Young's modulus and elastic constant C33 of crystals of space group P-3m1

This table holds 20 crystals of space group P-3m1. Each row gives the Young's modulus and elastic constant C33, calculated with PET-OMat-S in UPET 0.3.1.

```json
[
  {"crystal": "AlMoN2", "Young's modulus (GPa)": 485, "C33 (GPa)": 719.7},
  {"crystal": "Hf2TaC3", "Young's modulus (GPa)": 448, "C33 (GPa)": 471.6},
  {"crystal": "Zr2CrCN2", "Young's modulus (GPa)": 382, "C33 (GPa)": 402.7},
  {"crystal": "AlGa2N3", "Young's modulus (GPa)": 359, "C33 (GPa)": 507.1},
  {"crystal": "PdRu4", "Young's modulus (GPa)": 330, "C33 (GPa)": 482.5},
  {"crystal": "HfTi3AlN3", "Young's modulus (GPa)": 307, "C33 (GPa)": 333.4},
  {"crystal": "ZrTaAlC", "Young's modulus (GPa)": 238, "C33 (GPa)": 263.1},
  {"crystal": "NbMnP2", "Young's modulus (GPa)": 223, "C33 (GPa)": 349.8},
  {"crystal": "LaIn2N3", "Young's modulus (GPa)": 147, "C33 (GPa)": 241.1},
  {"crystal": "Cr4Sn2CN", "Young's modulus (GPa)": 130, "C33 (GPa)": 194.3},
  {"crystal": "Hf2V", "Young's modulus (GPa)": 110, "C33 (GPa)": 189.8},
  {"crystal": "Ti2CdSiO6", "Young's modulus (GPa)": 106, "C33 (GPa)": 184.6},
  {"crystal": "Ti3Cu2Mo", "Young's modulus (GPa)": 96, "C33 (GPa)": 217.6},
  {"crystal": "BaCa2S3", "Young's modulus (GPa)": 79, "C33 (GPa)": 89.5},
  {"crystal": "CdNiSn2", "Young's modulus (GPa)": 74, "C33 (GPa)": 101.1},
  {"crystal": "Ti4Cr2CN", "Young's modulus (GPa)": 67, "C33 (GPa)": 300.8},
  {"crystal": "GeSn2Te2Se", "Young's modulus (GPa)": 60, "C33 (GPa)": 58.6},
  {"crystal": "Ni2HgSe3", "Young's modulus (GPa)": 46, "C33 (GPa)": 51.8},
  {"crystal": "Cs2BaZrS4", "Young's modulus (GPa)": 31, "C33 (GPa)": 45.6},
  {"crystal": "Cs2BaTiS4", "Young's modulus (GPa)": 20, "C33 (GPa)": 59.4}
]
```

The elastic constant C33 and the Young's modulus tend to rise together. A higher elastic constant C33 usually goes with a higher Young's modulus. An exception is Ti4Cr2CN against Hf2V: Ti4Cr2CN has the higher elastic constant C33 of the two (300.8 GPa against 189.8 GPa), yet its Young's modulus of 67 GPa is lower than that of Hf2V (110 GPa). Cs2BaZrS4 shows the lowest elastic constant C33, 45.6 GPa. AlMoN2 shows the highest, 719.7 GPa. The mean elastic constant C33 is 455.8 GPa for the 4 crystals that contain aluminium and 215.1 GPa for all others.